Results for crystals of space group Amm2: density of states near the Fermi level and net spin moment per atom

For 8 crystals of space group Amm2, the density of states near the Fermi level and net spin moment per atom were calculated with PBEsol, using Quantum ESPRESSO 7.5. The values are collected below.

```
crystal,DOS within 0.2 eV of the Fermi level (states/eV per atom),net moment per atom (μB)
FeNiB2,0.46,0.2
RuPbSeO3,0.63,0.2
FeCoB2,0.64,0.2
Fe3CoAuPd,0.67,1.7
Mn2CrNi3P3,0.71,0.7
Fe2Co2NiPt,0.85,1.6
FeCo,0.88,2.2
Fe4CoNiPt2,0.97,1.7
```

As a tendency, the crystals with the larger net spin moments per atom are also those with the higher densities of states near the Fermi level, with some exceptions. One case against the tendency: Fe3CoAuPd has a net spin moment per atom of 1.7 μB and Fe2Co2NiPt one of 1.6 μB, but the density of states near the Fermi level of Fe3CoAuPd (0.67 states/eV per atom) is lower than that of Fe2Co2NiPt (0.85 states/eV per atom).

No crystal here has a density of states near the Fermi level above that of Fe4CoNiPt2, which is 0.97 states/eV per atom, and none has one below that of FeNiB2, which is 0.46 states/eV per atom. The mean density of states near the Fermi level is 0.80 states/eV per atom for the 5 crystals that contain cobalt and 0.60 states/eV per atom for those that do not.

Some of these crystals exist only on paper. Calculations like these do not show which of them can be made.